## Comparison of crystals of space group P3m1 by estimated Vickers hardness and elastic constant C44

For 15 crystals of space group P3m1, the estimated Vickers hardness and elastic constant C44 given below were calculated with GFN1-xTB in tblite 0.8.0.

| crystal | estimated Vickers hardness (GPa) | C44 (GPa) |
|---|---|---|
| SiC7 | 47.97 | 258.6 |
| Si4SnC5 | 18.33 | 92.6 |
| GeC | 16.41 | 94.1 |
| AlB5As2P4 | 12.93 | 67.1 |
| Ga2InP3 | 5.26 | 31.1 |
| Al3AsP2 | 5.21 | 29.7 |
| Ga5In3P8 | 5.09 | 26.9 |
| Si4GeSn | 4.78 | 27.5 |
| GaIn2P3 | 4.47 | 26.4 |
| Al2Ga6As7P | 4.44 | 21.9 |
| Ga5BAs6 | 4.33 | 28.1 |
| GaAl3As4 | 4.32 | 23.2 |
| AlGa2As3 | 4.26 | 25.2 |
| Si5GeSn2 | 4.19 | 24.2 |
| Ga6As5N | 4.02 | 23.4 |

At the top of the estimated Vickers hardness scale stands SiC7 with 47.97 GPa, at the bottom Ga6As5N with 4.02 GPa. Crystals with a higher estimated Vickers hardness tend to have a higher elastic constant C44 as well. The trend does not hold for Al2Ga6As7P relative to AlGa2As3. The estimated Vickers hardness is higher for Al2Ga6As7P (4.44 GPa) than for AlGa2As3 (4.26 GPa), while the elastic constant C44 is lower for Al2Ga6As7P (21.9 GPa) than for AlGa2As3 (25.2 GPa). Ga5In3P8 and Ga5BAs6 also break the trend: the estimated Vickers hardness of Ga5In3P8 is higher, at 5.09 GPa compared with 4.33 GPa, yet its elastic constant C44 is lower, at 26.9 GPa compared with 28.1 GPa. A mean estimated Vickers hardness of 27.57 GPa is found for the 3 crystals that contain carbon, compared with 5.28 GPa for all others.